The table lists work function and density of states near the Fermi level for 12 films with (110) faces that contain zinc. All values were calculated with PBE in VASP 6.6.1. All crystals were relaxed with PBEsol first.

| crystal | crystal structure | film | work function (eV) | DOS within 0.2 eV of the Fermi level (states/eV per atom) |
|---|---|---|---|---|
| ZnRu2Si(110) | P4/mmm | 8.2 Å | 4.715 | 1.04 |
| Ti2ZnAl(110) | – | 9 Å, Al at the surface | 4.583 | 0.84 |
| ZnCo2Sn(110) | P4/mmm | 6.4 Å | 4.573 | 1.06 |
| ZnCu2Hg(110) | Pmmm | 8.6 Å | 4.496 | 0.34 |
| MnZn(110) | CsCl type | 4.2 Å | 4.402 | 1.34 |
| TiZn2Pd(110) | P4/mmm | 6.4 Å | 4.397 | 0.82 |
| Zr4Zn2AuPd(110) | – | 10 Å, Au at the surface | 4.287 | 1.08 |
| Zr2ZnPd(110) | – | 10 Å, Pd at the surface | 4.202 | 1.23 |
| Ti2ZnSn(110) | Pmmm | 11.8 Å | 4.184 | 1.06 |
| Ti2ZnPd(110) | – | 9 Å, Pd at the surface | 4.171 | 0.90 |
| Li2ZnGe(110) | F-43m | 10.8 Å | 3.296 | 0.15 |
| LiZn(110) | CsCl type | 8.6 Å | 3.252 | 0.48 |

Of all entries, MnZn(110) shows the highest density of states near the Fermi level (1.34 states/eV per atom) and Li2ZnGe(110) the lowest (0.15 states/eV per atom). Sorting by work function does not bring out any clear order in density of states near the Fermi level. MnZn(110) and TiZn2Pd(110) have nearly the same work function, 4.402 eV and 4.397 eV. Their density of states near the Fermi level differs clearly: 1.34 states/eV per atom against 0.82 states/eV per atom.